For 7 films with (110) faces that contain arsenic I computed the band gap and surface energy with LDA in GPAW, and the results are collected in the table below.

```
crystal       crystal structure    film  band gap (eV)  surface energy (J/m²)
NbAs(110)                I4_1md   8.5 Å           0.00                    2.3
WAs(110)                 I4_1md   3.5 Å           0.00                    1.7
NbAs2(110)                 C2/m   9.3 Å           0.00                    1.6
GaAs(110)                  Pa-3  12.2 Å           0.19                    0.8
InAs(110)           zinc blende  10.7 Å           0.59                    0.7
ZnGeAs2(110)              I-42d   4.0 Å           0.96                    0.7
AlAs(110)           zinc blende   4.0 Å           1.87                    0.8
```

Crystals with a larger band gap tend to have a lower surface energy, though the trend is not strict. One pair that goes against the trend is AlAs(110) and InAs(110). The band gap is 1.87 eV for AlAs(110) and 0.59 eV for InAs(110), while the surface energy is 0.8 J/m² and 0.7 J/m², so the surface energy of AlAs(110) is higher despite its larger band gap.